This entry records transverse speed of sound, effective electron mass and shear modulus for 13 crystals of space group Cc. None of the values are measured: each comes from a PBEsol calculation in VASP.

```
crystal	transverse speed of sound (km/s)	electron mass (mₑ)	shear modulus (GPa)
BaSeS	1.659	0.3	13
In2S3	1.746	0.2	13
AlInSe3	1.853	0.2	16
AlGaSe3	2.183	0.2	22
ZnBeCdTe3	2.025	0.1	23
Al2S3	3.193	0.5	24
AlGaS3	2.837	0.3	24
SiGeAs2O	2.399	0.3	25
Ga2S3	2.623	0.2	25
SiGeP2O	3.169	0.4	32
HfGeN2O	2.446	0.6	34
ZrSiN2O	3.666	2.2	48
Mg2SiGeO6	4.305	0.4	72
```

Shear modulus and transverse speed of sound broadly go together here: a higher shear modulus usually comes with a higher transverse speed of sound. It does not hold for HfGeN2O against Al2S3: shear modulus 34 GPa against 24 GPa, but transverse speed of sound 2.446 km/s against 3.193 km/s, so the transverse speed of sound of HfGeN2O is lower. Of the crystals listed, 4 contain silicon. Their mean shear modulus is 44 GPa, whilst the others come to 22 GPa.